### Results for crystals of space group P3m1: longitudinal speed of sound and elastic constant C13

The following table contains calculated longitudinal speed of sound and elastic constant C13 for 11 crystals of space group P3m1. The calculations were done with PET-OMAD-S in UPET.

| crystal | longitudinal speed of sound (km/s) | C13 (GPa) |
|---|---|---|
| MgHgTe2 | 3.0 | 25 |
| Cd2HgTe2Se | 3.1 | 29 |
| BeGeBi2 | 3.1 | 24 |
| InCuAg2 | 3.7 | 80 |
| Al2GaBiAs2 | 4.1 | 31 |
| ZnBe2Cd3Se5S | 4.2 | 40 |
| Ga2AsP | 5.1 | 30 |
| HfMoN | 5.4 | 157 |
| Y3AlN4 | 5.5 | 112 |
| AlMoN2 | 7.2 | 143 |
| ZrHfTi2Nb2N6 | 7.4 | 218 |

I obtain the highest elastic constant C13 for ZrHfTi2Nb2N6, with 218 GPa, and the lowest for BeGeBi2, with 24 GPa. As a rule, though with some exceptions, I find a higher elastic constant C13 for crystals whose longitudinal speed of sound is higher. For Ga2AsP and InCuAg2, the trend is reversed: Ga2AsP has the higher longitudinal speed of sound of the two (5.1 km/s and 3.7 km/s), but the elastic constant C13 of Ga2AsP (30 GPa) is lower than that of InCuAg2 (80 GPa). The mean elastic constant C13 is 158 GPa among the 4 crystals that contain nitrogen and 37 GPa among the others.

Calculations of this kind cannot tell whether every crystal listed here can be synthesised, and some are known only as computed structures.